Below are 8 point defects in crystals that contain magnesium with their distance to the site's neighbours and change in volume per atom, calculated with MACE-MPA-0+D3(BJ) using MACE.

\begin{tabular}{lrrrr}
\hline
crystal & crystal structure & defect & mean distance to neighbours (Å) & change in volume (\%) \\
\hline
Mg2CdO3 & C2/m & 16.7\% P & 2.65 & 24.708 \\
Mg3Zn2O5 & R-3m & Ag-doped, cell of 40 atoms & 2.29 & 1.790 \\
MgZnO2 & R3m & Ag-doped, cell of 32 atoms & 2.20 & 1.657 \\
MgS & P6\_3mc & As-doped, cell of 48 atoms & 2.53 & 1.096 \\
Mg2Zn3O5 & R3m & 11.1\% Ga & 1.89 & 0.437 \\
MgZnSe2 & R3m & 7.14\% P & 2.39 & 0.021 \\
MgZn4O5 & R3m & Al-doped, cell of 30 atoms & 1.80 & -0.823 \\
Mg2Si & antifluorite & P-doped, cell of 24 atoms & 2.72 & -1.269 \\
\hline
\end{tabular}

Knowing the distance to the site's neighbours of a crystal in this table says little about its change in volume per atom.